### Calculated density of states near the Fermi level, density and Fermi velocity of crystals of space group R3m

The data set covers 14 crystals of space group R3m. For each of them it gives the density of states near the Fermi level, density and Fermi velocity, calculated with rev-vdW-DF2 using CP2K 2026.2.

| crystal | DOS within 0.2 eV of the Fermi level (states/eV per atom) | density (g/cm³) | mean Fermi velocity (×10⁵ m/s) |
|---|---|---|---|
| ZrTiCN | 0.308 | 6.157 | 6.52 |
| TaSiC2 | 0.418 | 7.603 | 3.92 |
| BaRuN2 | 0.567 | 6.350 | 2.72 |
| TaAsCl | 0.557 | 8.093 | 3.54 |
| TiAlN2 | 0.478 | 3.750 | 2.38 |
| Li2Au | 0.349 | 6.886 | 8.74 |
| SiSnPbC | 0.377 | 7.328 | 8.04 |
| NbS2 | 0.899 | 4.473 | 2.33 |
| TaS2 | 0.778 | 7.002 | 2.60 |
| GePbAs2 | 0.153 | 5.613 | 3.22 |
| HfSiSnC | 0.550 | 7.912 | 3.60 |
| RuSnN2 | 0.436 | 6.553 | 2.61 |
| CdGeAsP | 0.358 | 4.717 | 3.84 |
| AlAuN2 | 0.613 | 8.362 | 2.78 |

- As a tendency, density of states near the Fermi level drops as Fermi velocity grows. Entries with a higher Fermi velocity generally show a lower density of states near the Fermi level.
- Against this tendency, TaSiC2 has a higher Fermi velocity than GePbAs2 (3.92 ×10⁵ m/s against 3.22 ×10⁵ m/s) but a higher density of states near the Fermi level (0.418 states/eV per atom against 0.153 states/eV per atom).
- AlAuN2 and TiAlN2 form a further exception. The Fermi velocity of AlAuN2, 2.78 ×10⁵ m/s, is higher than the 2.38 ×10⁵ m/s of TiAlN2, whereas the density of states near the Fermi level of AlAuN2, 0.613 states/eV per atom, is higher than the 0.478 states/eV per atom of TiAlN2.